### Crystals of two elements: mean nearest-neighbour distance and density

I ran optB88-vdW calculations in SIESTA for 10 crystals of two elements. The table gives their mean nearest-neighbour distance and density. Unlike the other columns, the mean atomic mass is fixed by the formula.

| crystal | structure | mean nearest-neighbour distance (Å) | density (g/cm³) | mean atomic mass (u) |
|---|---|---|---|---|
| TiO2 | I4_1/amd | 1.9461 | 3.8 | 26.6 |
| IrO2 | I4_1/amd | 1.9889 | 10.1 | 74.7 |
| MgO | wurtzite | 1.9995 | 2.7 | 20.2 |
| NbS2 | CdI2 type | 2.4964 | 4.4 | 52.3 |
| TaCo3 | Cu3Au type | 2.5664 | 12.4 | 89.4 |
| AlIr | CsCl type | 2.6242 | 13.1 | 109.6 |
| FeRu | Fd-3m | 2.6251 | 10.2 | 78.5 |
| AuHg3 | Pm-3n | 2.8549 | 15.5 | 199.7 |
| YZn | CsCl type | 3.0753 | 5.7 | 77.1 |
| KSb2 | cubic Laves | 3.4884 | 4.6 | 94.2 |

Crystals with a larger mean nearest-neighbour distance mostly have a higher mean atomic mass as well. It is a tendency, not a strict rule. Compare YZn with AlIr. YZn has the larger mean nearest-neighbour distance of the two, 3.0753 Å against 2.6242 Å. Its mean atomic mass is still lower, 77.1 u against 109.6 u.